We look at 8 crystals of space group Pmm2 in this table. The degree of spin polarisation near the Fermi level, maximum atomic spin moment and density of states near the Fermi level were calculated with r2SCAN, using VASP. The structures used here come from an earlier relaxation with PBEsol. Mean atomic mass comes straight from the chemical formula, not from the calculations.

```
crystal     degree of spin polarisation (%)  max. spin moment of an atom (μB)  mean atomic mass (u)  DOS within 0.2 eV of the Fermi level (states/eV per atom)
MgCrPBr                               100.0                             3.715                  46.8                                                        0.4
VAgSeO                                 88.3                             1.914                  63.4                                                        0.4
MnNi6Pt                                71.6                             3.701                  75.3                                                        1.1
MnCoNi6                                68.9                             3.536                  58.3                                                        0.9
Co2NiRh                                48.6                             2.004                  69.9                                                        0.6
Co3Ag3Sn2                              44.2                             1.809                  92.2                                                        0.5
Al5Ag2IrRu                             25.6                             1.479                  71.5                                                        0.5
CoCu4Ag3                               11.5                             1.895                  79.6                                                        0.3
```

Of all crystals here, MgCrPBr has the largest maximum atomic spin moment: 3.715 μB. Al5Ag2IrRu has the smallest maximum atomic spin moment: 1.479 μB. Compare the degree of spin polarisation near the Fermi level with the maximum atomic spin moment. On the whole, a higher degree of spin polarisation near the Fermi level comes with a larger maximum atomic spin moment. The tendency does not always hold. For VAgSeO the degree of spin polarisation near the Fermi level is 88.3 %, for MnCoNi6 it is 68.9 %. The maximum atomic spin moment of VAgSeO is 1.914 μB, which is smaller than the 3.536 μB of MnCoNi6. Among the crystals that contain silver, 4 in all, the mean maximum atomic spin moment is 1.774 μB. Among the others it is 3.239 μB.